Here are the electron–phonon coupling constant and c-axis product of resistivity and mean free path of 13 crystals of three elements, as obtained from PBEsol calculations with the unnamed code.

```
crystal   structure  electron–phonon coupling λ  c-axis product of resistivity and mean free path (×10⁻¹⁶ Ω m²)
Ti2AlC         R-3m                       0.191                                                            58.8
AlGaCo2      P4/mmm                       0.087                                                            18.4
PdTeSe         P3m1                       0.484                                                            16.2
Hf2CN           R3m                       0.287                                                            14.8
Hf2TaC3      I4/mmm                       0.435                                                            12.0
Nb2GaC         R-3m                       0.586                                                            11.7
Hf2Al3Ni       R-3m                       0.361                                                            10.8
Zr2CN          R-3m                       0.448                                                            10.4
TiCoAg2        P4mm                       0.660                                                             9.8
Al2NiPt      P4/mmm                       0.690                                                             8.6
LaRu2P2      I4/mmm                       0.680                                                             8.3
Pt2RhIr        P3m1                       0.504                                                             7.3
NbAlMo2      P4/mmm                       1.001                                                             5.3
```

There is a tendency for the electron–phonon coupling constant to be smaller where the c-axis product of resistivity and mean free path is larger. Compare PdTeSe with Hf2Al3Ni: at 16.2 ×10⁻¹⁶ Ω m² against 10.8 ×10⁻¹⁶ Ω m², the c-axis product of resistivity and mean free path of PdTeSe is larger, while its electron–phonon coupling constant of 0.484 is larger than the 0.361 of Hf2Al3Ni. NbAlMo2 has the largest electron–phonon coupling constant in the table at 1.001, and AlGaCo2 the smallest electron–phonon coupling constant at 0.087.